This table gives calculated values of the formation energy, maximum zone-centre phonon frequency without LO shift and minimum optical phonon frequency for 10 crystals that contain lithium. All values come from AM05 calculations run in SIESTA.

\begin{tabular}{lrrrr}
\hline
crystal & structure & formation energy (eV/atom) & max. phonon at Γ, no LO shift (cm⁻¹) & min. optical phonon at Γ (cm⁻¹) \\
\hline
CaLi2 & I4/mmm & 0.00 & 306.97 & 183.9 \\
LiCdAg6 & P4/mmm & -0.09 & 357.14 & 85.6 \\
Li2GeN2 & I4/mmm & -0.17 & 923.59 & 164.5 \\
Li6SeC & R-3m & -0.17 & 563.77 & 64.6 \\
Li2HgBi & F-43m & -0.27 & 266.67 & 68.7 \\
Li3LaBiP & P3m1 & -0.83 & 428.03 & 79.3 \\
NaLiSc2Te4 & P4/mmm & -1.04 & 255.07 & -39.5 \\
Na3Li2Cl5 & C2/m & -1.89 & 287.67 & 53.0 \\
CsLiWO4 & F-43m & -2.35 & 989.89 & -90.8 \\
LiTa2O5 & Cmcm & -2.51 & 948.58 & 53.6 \\
\hline
\end{tabular}

As a tendency, a crystal with a higher formation energy also has a higher minimum optical phonon frequency. Not every pair fits. Take Li6SeC (formation energy -0.17 eV/atom, minimum optical phonon frequency 64.6 cm⁻¹) and Li3LaBiP (formation energy -0.83 eV/atom, minimum optical phonon frequency 79.3 cm⁻¹): Li6SeC has the higher formation energy, yet its minimum optical phonon frequency is lower.

Look for negative values among the phonon frequencies below. Each one marks an imaginary frequency, and this means the structure is not stable as it stands.